The mean nearest-neighbour distance and minimum optical phonon frequency of crystals of space group P-6m2

The following table gives the calculated mean nearest-neighbour distance and minimum optical phonon frequency of 10 crystals of space group P-6m2. The calculations were carried out with PBEsol in the unnamed plane-wave code.

```
crystal     mean nearest-neighbour distance (Å)  min. optical phonon at Γ (cm⁻¹)
Ga2AgAuO4                                  2.02                               43
LaYO3                                      2.32                               97
HfRuWC                                     2.30                               48
Fe2SeS                                     2.31                              118
TiTaCu2                                    2.72                               67
TaRuWC                                     2.28                               48
K2ZnCdP2                                   2.78                               52
Pd2Ru2SiGe                                 2.50                              -62
Ta3MoN4                                    2.20                              155
HfTi2NbN4                                  2.15                               96
```

Within this set of crystals, the minimum optical phonon frequency shows no evident dependence on the mean nearest-neighbour distance. The largest mean nearest-neighbour distance in the table is found for K2ZnCdP2 (2.78 Å), and the smallest mean nearest-neighbour distance for Ga2AgAuO4 (2.02 Å).

In the table, imaginary phonon frequencies are listed as negative values, and any such value indicates that the structure is not stable in the form considered. It should be kept in mind that these calculations say nothing about whether all of the crystals can be made. Some of them exist only on paper.